Below you'll find defect formation energy and gap between filled and empty levels of 18 point defects in crystals that contain carbon, as calculated with PBEsol in Quantum ESPRESSO.

| crystal | crystal structure | defect | defect formation energy (eV) | gap between filled and empty levels (eV) |
|---|---|---|---|---|
| CsRbB2C14 | Imm2 | B interstitial, cell of 37 atoms | 5.8 | 0.00 |
| GeC3 | P-4m2 | Li interstitial, cell of 33 atoms | 3.5 | 0.00 |
| Si4SnC5 | R3m | Si vacancy (site 1 of 4), cell of 39 atoms | 7.4 | 0.00 |
| HfC | zinc blende | C interstitial, cell of 33 atoms | 1.1 | 0.00 |
| Si7SnC8 | Pm | Li interstitial, cell of 33 atoms | 2.0 | 0.00 |
| SiSnC2 | P3m1 | C vacancy (site 4 of 6), cell of 35 atoms | -0.1 | 0.00 |
| Si9Ge2C | P3m1 | Si vacancy (site 8 of 9), cell of 47 atoms | 1.7 | 0.00 |
| MgCO3 | R-3c | Mg vacancy, cell of 39 atoms | 9.2 | 0.00 |
| Al2CS | Cm | Al vacancy (3-fold site), −1.6% biaxial strain in the (11-20) plane, cell of 31 atoms | 6.1 | 0.00 |
| GePbC2 | P-4m2 | Pb vacancy, cell of 31 atoms | 4.2 | 0.00 |
| Si5GeSnC5 | Cm | C vacancy (site 3 of 3), cell of 35 atoms | 0.2 | 0.02 |
| Si5SnC6 | P3m1 | C vacancy (site 2 of 6), cell of 47 atoms | 3.7 | 0.19 |
| SiC | P6_3mc | Si vacancy (site 2 of 3), cell of 47 atoms | 6.7 | 0.43 |
| ZnCdC4S4N4 | I-4 | N vacancy, cell of 27 atoms | 3.0 | 0.67 |
| HfSiC2 | R3m | C-on-Si antisite, cell of 28 atoms | 5.1 | 0.92 |
| TiSi4C5 | R3m | Ti-on-Si antisite (site 2 of 4), cell of 40 atoms | 1.2 | 1.14 |
| SiC3 | P-4m2 | C-on-Si antisite, +1% biaxial strain in the (001) plane, cell of 32 atoms | 0.1 | 1.48 |
| MgH4C4O4 | C2 | O vacancy (site 1 of 2), cell of 25 atoms | 4.9 | 2.36 |

Comparing defect formation energy with gap between filled and empty levels across the table, I don't see a clear pattern. The highest defect formation energy in the table belongs to the Mg vacancy in MgCO3 at 9.2 eV, and the lowest to the C vacancy in SiSnC2 at -0.1 eV. All defects here are neutral, with energies given for atoms exchanged with the pure elements.